**Table of mean nearest-neighbour distance, maximum zone-centre phonon frequency without LO shift, density and formation energy, crystals of space group P3m1**

The table holds calculated mean nearest-neighbour distance, maximum zone-centre phonon frequency without LO shift, density and formation energy of 10 crystals of space group P3m1. Method: PBEsol. Program: VASP.

| crystal | mean nearest-neighbour distance (Å) | max. phonon at Γ, no LO shift (cm⁻¹) | density (g/cm³) | formation energy (eV/atom) |
|---|---|---|---|---|
| AlInBiP | 2.513 | 397.7 | 5.6 | -0.055 |
| Cd3SeS2 | 2.543 | 291.3 | 5.1 | -0.593 |
| ZnGeAsP | 2.346 | 364.5 | 4.8 | -0.111 |
| Al3Sb2As | 2.564 | 353.3 | 4.1 | -0.186 |
| Hg3SeS2 | 2.566 | 271.2 | 7.7 | -0.176 |
| NbGe2B | 2.291 | 534.4 | 6.2 | 0.227 |
| Ga4SbAs3 | 2.477 | 259.6 | 5.4 | -0.228 |
| Al2GaBN4 | 1.771 | 1095.3 | 4.1 | -0.999 |
| Zn3SeS2 | 2.337 | 331.5 | 4.6 | -0.754 |
| LaYSe3 | 2.888 | 195.4 | 5.7 | -1.854 |

A larger mean nearest-neighbour distance mostly goes with a lower maximum zone-centre phonon frequency without LO shift. AlInBiP and Zn3SeS2 break the trend. The mean nearest-neighbour distance is larger for AlInBiP (2.513 Å) than for Zn3SeS2 (2.337 Å). The maximum zone-centre phonon frequency without LO shift is higher for AlInBiP (397.7 cm⁻¹) than for Zn3SeS2 (331.5 cm⁻¹). 3 crystals contain aluminium. Their mean maximum zone-centre phonon frequency without LO shift is 615.4 cm⁻¹. For the others it is 321.1 cm⁻¹. Al2GaBN4 has the highest maximum zone-centre phonon frequency without LO shift in the table, 1095.3 cm⁻¹. The lowest maximum zone-centre phonon frequency without LO shift belongs to LaYSe3, with 195.4 cm⁻¹. In the series Zn3SeS2 331.5 cm⁻¹, Cd3SeS2 291.3 cm⁻¹, Hg3SeS2 271.2 cm⁻¹, one element changes down its group. The maximum zone-centre phonon frequency without LO shift falls at every step.